## Band gap and net spin moment per atom of crystals that contain nickel

What follows is a table of band gap and net spin moment per atom for 8 crystals that contain nickel, computed with PBEsol+U in VASP 6.6.1. Structures came from an earlier relaxation with PBEsol. Unlike the other columns, the mean atomic mass follows from the formula alone.

| crystal | structure | band gap (eV) | mean atomic mass (u) | net moment per atom (μB) |
|---|---|---|---|---|
| GdNi5 | P6/mmm | 0.000 | 75.12 | 0.94 |
| GdCo3Ni2 | Cmmm | 0.000 | 75.24 | 1.98 |
| Pr2TiNiO6 | Fm-3m | 0.000 | 48.44 | 0.60 |
| CdNi2O4 | spinel | 0.000 | 41.97 | 0.29 |
| CdNi2O4 | I4_1/a | 0.393 | 41.97 | 0.29 |
| In2NiF4 | I4/mmm | 2.117 | 52.05 | 0.29 |
| NiWO4 | P2/c | 2.409 | 51.09 | 0.33 |
| NiF2 | rutile | 4.519 | 32.23 | 0.00 |

By and large, the net spin moment per atom is smaller for crystals whose band gap is larger. NiWO4 goes against this: its band gap is larger than that of CdNi2O4 (spinel) (2.409 eV against 0.000 eV), yet its net spin moment per atom is larger, 0.33 μB against 0.29 μB.